### Crystals that contain tungsten, calculated Young's modulus, elastic constant C44 and elastic constant C12

Values of Young's modulus, elastic constant C44 and elastic constant C12 for 7 crystals that contain tungsten are given below. They were calculated with the unnamed code at the LDA level.

\begin{tabular}{lrrrr}
\hline
crystal & structure & Young's modulus (GPa) & C44 (GPa) & C12 (GPa) \\
\hline
WMo2C3 & P-6m2 & 675 & 298.36 & 240 \\
Ta2WN3 & R32 & 577 & 201.30 & 225 \\
WN & WC type & 500 & 138.02 & 215 \\
HfWN2 & P-6m2 & 538 & 210.55 & 204 \\
WGe2 & I4/mmm & 362 & 158.17 & 137 \\
WSi2 & I4/mmm & 479 & 215.39 & 128 \\
WO3 & ReO3 type & 346 & 70.09 & 49 \\
\hline
\end{tabular}

For WMo2C3 the elastic constant C44 is 298.36 GPa, the highest value here. For WO3 it is 70.09 GPa, the lowest value. The elastic constant C44 and the Young's modulus tend to increase together in this table. Compare WSi2 with Ta2WN3. The elastic constant C44 is 215.39 GPa for WSi2 and 201.30 GPa for Ta2WN3. The Young's modulus is 479 GPa for WSi2 and 577 GPa for Ta2WN3, so WSi2 has the lower Young's modulus despite its higher elastic constant C44.